Calculated minimum direct gaps for crystals that contain zinc

This file holds minimum direct gaps for 15 crystals that contain zinc. The values come from GLLB-SC calculations run in GPAW 26.7.0. Structure relaxation was done with r2SCAN prior to the calculations listed here. The column for mean atomic mass is taken from the formula. No calculation was needed for it.

\begin{tabular}{lrrr}
\hline
crystal & structure & minimum direct gap (eV) & mean atomic mass (u) \\
\hline
Zn5PbTe6 & P3m1 & 1.774 & 108.3 \\
Zn5HgSe2S4 & P3m1 & 1.859 & 67.8 \\
ZnCdSeS & Pm & 1.896 & 72.2 \\
ZnTe & P3m1 & 1.961 & 96.5 \\
Zn5HgS6 & P3m1 & 2.032 & 60.0 \\
ZnSe & zinc blende & 2.288 & 72.2 \\
CdZnS2 & R3m & 2.577 & 60.5 \\
ZnCd2WN4 & Pc & 2.722 & 66.3 \\
MgZn3SeS3 & P3m1 & 2.935 & 49.4 \\
ZnInSiN3 & Cc & 3.079 & 41.7 \\
CaZn3O4 & Amm2 & 3.146 & 37.5 \\
ZnSiN2 & R-3m & 4.478 & 30.4 \\
Mg2ZnO3 & P-3m1 & 5.733 & 27.0 \\
MgZnSiO4 & C2/m & 6.023 & 26.0 \\
MgZn3F8 & Immm & 7.702 & 31.0 \\
\hline
\end{tabular}

In most cases, the minimum direct gap is smaller where the mean atomic mass is higher. This is a tendency, not a rule. One exception is ZnTe. It has a higher mean atomic mass than Zn5HgSe2S4 (96.5 u against 67.8 u), but its minimum direct gap is larger (1.961 eV against 1.859 eV). This also happens for ZnCd2WN4 and Zn5HgS6. ZnCd2WN4 has a higher mean atomic mass than Zn5HgS6 (66.3 u vs. 60.0 u). Its minimum direct gap is still larger than that of Zn5HgS6 (2.722 eV vs. 2.032 eV).